A table of point defects in crystals that contain hafnium with maximum gap near the Fermi level, distance to the site's neighbours and change in volume per atom

The maximum gap near the Fermi level, distance to the site's neighbours and change in volume per atom below are computed values. We got them with r2SCAN in VASP 6.6.1, for 9 point defects in crystals that contain hafnium.

```
crystal	crystal structure	defect	max. gap near the Fermi level (eV)	mean distance to neighbours (Å)	change in volume (%)
HfSn3O8	Pmmm	Zr-doped, cell of 24 atoms	2.5	2.099	0.82
Hf3N4	I-43d	Ti-doped, cell of 28 atoms	1.1	2.283	-0.88
HfTiO4	Pmc2_1	Zr-doped, cell of 24 atoms	3.2	2.029	0.33
Hf2SN2	P-3m1	V-doped, cell of 30 atoms	0.4	1.957	-1.21
HfSiC2	R3m	Nb-doped, +2.25% biaxial strain in the (0001) plane, cell of 28 atoms	1.5	2.072	-0.22
HfTi2GeO8	P3	12.5% N	2.7	1.958	2.87
HfSn3S8	R-3m	In-doped, cell of 24 atoms	1.0	2.634	0.29
ZrHfSi2O8	P-4m2	6.25% N	1.5	1.914	0.27
HfO2	P4_2/nmc	F-doped, cell of 24 atoms	5.1	2.123	0.35
```

Put the change in volume per atom next to the maximum gap near the Fermi level. Mostly, when one goes up, so does the other. The trend isn't perfect. Compare Zr-doped HfSn3O8 with Zr-doped HfTiO4. Change in volume per atom: 0.82 % and 0.33 %. Maximum gap near the Fermi level: 2.5 eV and 3.2 eV. So Zr-doped HfSn3O8 has the larger change in volume per atom, but its maximum gap near the Fermi level is smaller.